On the density and maximum zone-centre phonon frequency without LO shift of crystals that contain hafnium

Below are density and maximum zone-centre phonon frequency without LO shift of 7 crystals that contain hafnium, all computed with PBE using VASP.

| crystal | density (g/cm³) | max. phonon at Γ, no LO shift (cm⁻¹) |
|---|---|---|
| ZrHfN2 (P4/nmm) | 10.388 | 499 |
| Hf2CO (R-3m) | 12.994 | 659 |
| HfTiO4 (Cmmm) | 6.881 | 777 |
| Hf3TiO8 (C2/m) | 8.082 | 779 |
| Ca2ZrHfO6 (P4/mmm) | 5.295 | 842 |
| Li2HfMoO6 (R3) | 5.862 | 846 |
| HfMoO5 (Pm) | 6.038 | 846 |

A higher maximum zone-centre phonon frequency without LO shift mostly goes with a lower density. Compared with Ca2ZrHfO6, HfMoO5 has a higher maximum zone-centre phonon frequency without LO shift (846 cm⁻¹, 842 cm⁻¹) and still a higher density (6.038 g/cm³, 5.295 g/cm³).